**Band gap, ionisation energy and electron affinity for a set of films with (11-20) faces that contain tellurium**

The table below lists the band gap, ionisation energy and electron affinity of 13 films with (11-20) faces that contain tellurium, all calculated with HSE06@PBE in GPAW 26.7.0. Before these calculations, the structures were relaxed with a different method, r2SCAN.

| crystal | crystal structure | film | band gap (eV) | ionisation energy (eV) | electron affinity (eV) |
|---|---|---|---|---|---|
| GeTe(11-20) | R3m | 10.4 Å | 1.02 | 5.0 | 3.98 |
| Ge2SnTe2Se(11-20) | P3m1 | 8.4 Å | 1.14 | 5.1 | 3.92 |
| CdPbTeS(11-20) | R3m | 8.4 Å | 1.79 | 5.3 | 3.50 |
| MgCdTe2(11-20) | P3m1 | 9.2 Å | 2.75 | 6.1 | 3.34 |
| Zn2TeS(11-20) | R3m | 8.1 Å | 2.70 | 6.0 | 3.32 |
| Cd2TeSe(11-20) | P3m1 | 4.4 Å | 2.91 | 6.2 | 3.31 |
| MgZnTe2(11-20) | R3m | 6.6 Å | 2.67 | 5.9 | 3.27 |
| ZnCdTe2(11-20) | P3m1 | 6.6 Å | 2.67 | 5.9 | 3.27 |
| Zn2HgTe3(11-20) | P3m1 | 4.4 Å | 2.63 | 5.8 | 3.13 |
| MgCd2Te2Se(11-20) | P3m1 | 4.5 Å | 3.03 | 6.2 | 3.12 |
| MgZn2Te3(11-20) | P3m1 | 8.7 Å | 2.80 | 5.9 | 3.10 |
| YTeCl(11-20) | P6_3mc | 8.5 Å | 2.78 | 5.8 | 3.01 |
| Ca2TeSe(11-20) | R3m | 7.1 Å | 3.02 | 5.4 | 2.36 |

The band gap ranges from 1.02 eV for GeTe(11-20) to 3.03 eV for MgCd2Te2Se(11-20). There is a general tendency in the table for the band gap to be smaller when the electron affinity is larger. The trend does not hold for MgCdTe2(11-20) and Zn2HgTe3(11-20). With 3.34 eV, MgCdTe2(11-20) has the larger electron affinity (against 3.13 eV for Zn2HgTe3(11-20)), but its band gap is larger: 2.75 eV against 2.63 eV.